### Oxygen vacancies, calculated defect formation energy, outward shift of the neighbours and maximum shift of a host atom

We ran MACE-MPA-0+D3(BJ) calculations in MACE 0.3.16 for 13 oxygen vacancies and report their defect formation energy, outward shift of the neighbours and maximum shift of a host atom in the following table.

```
crystal,crystal structure,defect,defect formation energy (eV),mean outward shift of neighbours (Å),max. shift of a host atom (Å)
Zn2CdO3,P3m1,"O vacancy (site 1 of 6), cell of 35 atoms",2.48,-0.27,0.33
Sr2PdO3,Immm,"O vacancy (next to 2 Pd), cell of 29 atoms",2.89,-0.21,0.21
RbKSn2O3,R-3m,"O vacancy, cell of 27 atoms",4.08,-0.17,0.17
BaSb2O6,P-31m,"O vacancy, cell of 26 atoms",4.32,0.00,0.12
Mg4H2O5,P-3m1,"O vacancy (site 2 of 3), cell of 43 atoms",4.36,-1.01,1.01
SiGeO4,P2_1,"O vacancy (site 3 of 4), cell of 23 atoms",4.51,-0.28,0.55
ZnO,Immm,"O vacancy, −1% biaxial strain in the (110) plane, cell of 31 atoms",4.88,-0.07,0.08
Na2CO3,C2/m,"O vacancy (site 1 of 2), cell of 35 atoms",5.01,-0.26,0.48
ZrHf3O8,Pmm2,"O vacancy (site 6 of 6), cell of 23 atoms",5.85,0.14,0.31
Zr3HfO8,Pmm2,"O vacancy (site 2 of 6), cell of 23 atoms",5.88,0.07,0.15
YNbO4,C2/c,"O vacancy (3-fold site), cell of 23 atoms",5.89,0.17,0.17
ZrHfO4,P-4m2,"O vacancy (next to 2 Hf), cell of 23 atoms",6.10,0.07,0.16
YScSi2O7,C2,"O vacancy (site 1 of 4), cell of 32 atoms",6.48,-0.09,0.42
```

Of all entries, the O vacancy in Mg4H2O5 has the largest maximum shift of a host atom (1.01 Å), while the O vacancy in ZnO has the smallest (0.08 Å). In most cases, the crystal with the larger maximum shift of a host atom has the smaller outward shift of the neighbours. An example that does not fit is the O vacancy in YNbO4, whose maximum shift of a host atom (0.17 Å) is larger than that of the O vacancy in ZnO (0.08 Å), although its outward shift of the neighbours (0.17 Å) is larger than that of the O vacancy in ZnO (−0.07 Å). The defect energies are given for neutral defects, with atoms exchanged with the pure elements.